**Crystals that contain tin: mean nearest-neighbour distance and band gap**

Calculations with r2SCAN, performed in the unnamed plane-wave code, yield the mean nearest-neighbour distance and band gap of the 14 crystals that contain tin listed below. No calculation enters the mean atomic mass, which is given by the formula of each crystal.

```
crystal,structure,mean atomic mass (u),mean nearest-neighbour distance (Å),band gap (eV)
Sc2Sn2O7,C2/m,39.9,1.9674,3.54
BaSn2PbO6,P4/mmm,67.8,2.2157,1.92
SnO2,Pa-3,50.2,2.0832,1.59
GeSnC2,P-4m2,53.8,2.0650,1.56
Zn2CdSn3Se3S3,P31m,77.7,2.5244,0.80
ZrNiSn,half-Heusler,89.5,2.6474,0.62
Si7Ge2Sn,Cm,46.1,2.3815,0.45
Si6Ge2Sn3C,P3,56.8,2.2575,0.18
Zr3Sn,Pm-3n,98.1,2.9009,0.00
Sn5PbSe6,C2/m,106.2,2.9902,0.00
BaSn,Cmcm,128.0,3.3205,0.00
CaCu2Sn2,I4/mmm,80.9,2.7443,0.00
SnGeSiC,Imm2,57.9,2.0012,0.00
V2SnC,P6_3/mmc,58.2,2.2507,0.00
```

A higher mean atomic mass goes, as a rule, with a larger mean nearest-neighbour distance. The tendency does not hold for SnGeSiC and Si7Ge2Sn. With a mean atomic mass of 57.9 u, SnGeSiC exceeds Si7Ge2Sn (46.1 u), but the mean nearest-neighbour distance of SnGeSiC, 2.0012 Å, is smaller than that of Si7Ge2Sn, 2.3815 Å. Of all crystals listed, BaSn has the largest mean nearest-neighbour distance (3.3205 Å) and Sc2Sn2O7 the smallest (1.9674 Å).

It should be kept in mind that these calculations say nothing about whether all of the crystals can be made. Several of them exist only on paper.